**Minimum optical phonon frequency and formation energy in a set of crystals that contain selenium**

Calculations with PET-OMAD-S in UPET provide the minimum optical phonon frequency and formation energy of 17 crystals that contain selenium, which are given in the table below. The column with the mean atomic mass requires no calculation, since it is determined by the formula alone.

| crystal | min. optical phonon at Γ (cm⁻¹) | mean atomic mass (u) | formation energy (eV/atom) |
|---|---|---|---|
| Be5SeS4 (I-4m2) | 112.2 | 25.23 | -1.05 |
| MgAl2Se2S2 (I4_1md) | 92.9 | 42.90 | -1.08 |
| Mg3Se2S (Imm2) | 61.4 | 43.82 | -1.28 |
| MgZn5Se6 (Pmm2) | 41.8 | 68.75 | -0.76 |
| LiInSe2 (I4/mcm) | -134.2 | 69.93 | -0.71 |
| Cd7Se2S5 (I-4m2) | 28.6 | 78.94 | -0.61 |
| Ge3TeSe2 (Immm) | -90.5 | 83.91 | -0.17 |
| MgPb2SeS2 (I4/mmm) | 33.2 | 96.97 | -0.77 |
| ZrHfSe4 (P-4m2) | -49.1 | 97.60 | -1.05 |
| PtGe4Te2Se3 (R3m) | -27.4 | 97.77 | -0.15 |
| Cd6TeSe5 (R3) | 30.9 | 99.74 | -0.53 |
| Sn6Te3SeS2 (Pmmm) | -102.1 | 103.18 | -0.31 |
| Sn3TeSe2 (P-3m1) | 28.4 | 106.95 | -0.39 |
| Sb4Te3Se3 (C2) | 30.8 | 110.68 | -0.09 |
| ZnPb3Se4 (P3m1) | -31.6 | 125.36 | -0.37 |
| KAu3Se2 (P-3m1) | 41.9 | 131.32 | -0.34 |
| Hg4Te3Se (R3m) | 12.9 | 158.02 | -0.14 |

On the whole, the crystals with the higher mean atomic mass are also those with the higher formation energy. Cd6TeSe5 and Ge3TeSe2 form an exception: with mean atomic mass values of 99.74 u and 83.91 u, the formation energy of Cd6TeSe5 (-0.53 eV/atom) is lower than that of Ge3TeSe2 (-0.17 eV/atom). Likewise, ZnPb3Se4 has a higher mean atomic mass than PtGe4Te2Se3, 125.36 u as opposed to 97.77 u, but its formation energy of -0.37 eV/atom is lower than that of PtGe4Te2Se3, which is -0.15 eV/atom. MgPb2SeS2 and PtGe4Te2Se3 have nearly the same mean atomic mass (96.97 u and 97.77 u) but clearly different formation energies: -0.77 eV/atom and -0.15 eV/atom. Separating the 7 crystals that contain tellurium from the others gives mean formation energies of -0.25 eV/atom and -0.80 eV/atom, respectively. Imaginary phonon frequencies are reported in the table as negative values. Any such value shows that the structure is not stable in this form. These calculations do not determine whether every crystal listed can be made. Several exist only on paper.